**Ionisation energy and band gap calculated for films with (11-20) faces**

This table reports the ionisation energy and band gap of 13 films with (11-20) faces, calculated with LDA using SIESTA. Before these calculations, the structures had been relaxed with r2SCAN.

```
crystal             crystal structure    film  ionisation energy (eV)  band gap (eV)
AlGaSbAs(11-20)                  P3m1   6.3 Å                     5.2            0.5
PbClF(11-20)                 P6_3/mmc   8.5 Å                     6.8            3.8
In2AsP(11-20)                     R3m   4.2 Å                     5.4            1.7
MgHgTe2(11-20)                    R3m   4.6 Å                     5.7            2.2
CdHgSeS(11-20)                   P3m1   6.4 Å                     6.1            1.7
AlGaPN(11-20)                    P3m1   8.7 Å                     5.1            0.7
YH2Cl(11-20)                   P6/mmm  15.2 Å                     4.6            0.6
Zr2HfS6(11-20)                  P-3m1   4.7 Å                     5.3            0.3
Ga2In3As3P2(11-20)                R3m   8.2 Å                     5.2            1.2
K2PtC2(11-20)                   P-3m1  10.2 Å                     2.3            0.7
GeSnSeS(11-20)                    R3m   8.0 Å                     4.9            0.9
Al3GaInP5(11-20)                  R3m   3.9 Å                     5.9            2.1
ScInO3(11-20)                     R3m   6.8 Å                     6.3            2.3
```

Across the table, the ionisation energy ranges from 2.3 eV for K2PtC2(11-20) to 6.8 eV for PbClF(11-20). There is a general tendency for the band gap to be larger where the ionisation energy is higher. One deviation concerns Zr2HfS6(11-20) and GeSnSeS(11-20), where the ionisation energy is higher for Zr2HfS6(11-20) (5.3 eV, compared with 4.9 eV for GeSnSeS(11-20)) but the band gap of Zr2HfS6(11-20) (0.3 eV) is smaller than that of GeSnSeS(11-20) (0.9 eV).